Using Quantum ESPRESSO 7.5 and rev-vdW-DF2, we calculated the lattice parameter a and elastic constant C12 for 6 crystals of space group P6_3/mmc, and the table shows the results.

```
crystal,a (Å),C12 (GPa)
BN,2.511,195.1
BP,3.214,111.3
MoS2,3.171,54.7
WS2,3.171,53.0
MoSe2,3.299,41.6
WSe2,3.302,38.3
```

There is a clear tendency here for a larger lattice parameter a to come with a lower elastic constant C12. Compare BP with WS2. BP has a larger lattice parameter a, 3.214 Å against 3.171 Å, and still its elastic constant C12, at 111.3 GPa, is higher than that of WS2, at 53.0 GPa. BN has the highest elastic constant C12 in the table, at 195.1 GPa, and WSe2 the lowest, at 38.3 GPa.